**Densities of states near the Fermi level of crystals of three elements**

The 12 crystals of three elements in this table are compared by densities of states near the Fermi level. The calculations used LDA and were run in FLEUR. The crystal structures were relaxed beforehand with PBEsol. The mean atomic mass is not a calculated result. It follows directly from the chemical formula.

```
crystal   structure  DOS within 0.2 eV of the Fermi level (states/eV per atom)  mean atomic mass (u)
TiNbAl6      P4/mmm                                                       0.30                  37.8
Co2NiSi3     P4/mmm                                                       0.65                  43.5
NbRuN2        P-3m1                                                       0.59                  55.5
MnFeNi6       Fm-3m                                                       0.93                  57.9
CoNi2Cu3         Cm                                                       1.39                  61.2
NdZn2Si2     I4/mmm                                                       2.64                  66.2
Co2NiRu          Cm                                                       1.57                  69.4
NbCo4Mo       F-43m                                                       1.79                  70.8
NiCu2Sn        Pmmn                                                       0.42                  76.1
TiW2N3        P-6m2                                                       0.36                  76.3
FeNiTe2       P-3m1                                                       0.96                  92.4
TaW4C5        P-6m2                                                       0.26                  97.6
```

The table shows no clear relation between mean atomic mass and density of states near the Fermi level. Of the crystals listed, NdZn2Si2 has the highest density of states near the Fermi level, 2.64 states/eV per atom, and TaW4C5 has the lowest, 0.26 states/eV per atom.